# Results for films with (001) faces: work function, surface energy and density of states near the Fermi level

The table below lists the work function, surface energy and density of states near the Fermi level of 11 films with (001) faces, which I calculated with PBEsol in ABINIT.

\begin{tabular}{lrrrrr}
\hline
crystal & crystal structure & film & work function (eV) & surface energy (J/m²) & DOS within 0.2 eV of the Fermi level (states/eV per atom) \\
\hline
TaC(001) & rock salt & 6.7 Å & 3.62 & 1.806 & 0.33 \\
TiAl2(001) & I4\_1/amd & 18.1 Å & 4.34 & 1.750 & 0.44 \\
PtSn4(001) & Ccce & 12.8 Å & 4.31 & 0.771 & 0.47 \\
Al(001) & fcc & 10.0 Å & 4.38 & 1.134 & 0.47 \\
WSi2(001) & I4/mmm & 11.7 Å & 4.53 & 2.821 & 0.51 \\
Li(001) & fcc & 8.6 Å & 3.12 & 0.514 & 0.54 \\
TiSi(001) & Pnma & 9.9 Å & 4.15 & 2.683 & 0.84 \\
VS(001) & Pnma & 8.6 Å & 4.51 & 1.293 & 0.89 \\
AlW2(001) & Fmmm & 6.5 Å & 5.71 & 3.919 & 1.19 \\
TiRu2(001) & I4\_1/amd & 17.6 Å & 4.69 & 2.673 & 1.24 \\
AuPt3(001) & C2/c & 6.9 Å & 5.88 & 1.631 & 1.59 \\
\hline
\end{tabular}

There is a general tendency for the density of states near the Fermi level to be higher when the work function is larger. The tendency does not hold for TiAl2(001) and Li(001). The work function of TiAl2(001) is larger (4.34 eV, against 3.12 eV for Li(001)). Its density of states near the Fermi level is lower (0.44 states/eV per atom, against 0.54 states/eV per atom).